What follows are the calculated longitudinal speed of sound, mean nearest-neighbour distance, density and Debye temperature of 8 crystals of space group P4/mmm. The method was r2SCAN, and the program was the unnamed code.

| crystal | longitudinal speed of sound (km/s) | mean nearest-neighbour distance (Å) | density (g/cm³) | elastic Debye temperature (K) |
|---|---|---|---|---|
| AcLa | 2.335 | 3.8506 | 7.339 | 122.5 |
| HfZn2Ge | 4.444 | 2.7827 | 9.867 | 323.7 |
| NiAgIr2 | 4.723 | 2.6607 | 16.319 | 321.9 |
| NbIr | 5.311 | 2.7999 | 14.938 | 360.7 |
| Ti2CoW | 5.321 | 2.6507 | 9.600 | 371.6 |
| TiMnCo4Sn2 | 5.777 | 2.5995 | 8.816 | 447.9 |
| Sr2GaSbO6 | 6.993 | 2.0909 | 6.212 | 588.0 |
| KLaZr2O6 | 7.323 | 2.2254 | 5.373 | 559.4 |

The Debye temperature spans a range from 122.5 K for AcLa to 588.0 K for Sr2GaSbO6. Crystals with a higher Debye temperature tend to have a higher longitudinal speed of sound as well. HfZn2Ge and NiAgIr2 break the pattern. The Debye temperature of HfZn2Ge, 323.7 K, is higher than the 321.9 K of NiAgIr2. Even so, its longitudinal speed of sound is lower: 4.444 km/s against 4.723 km/s.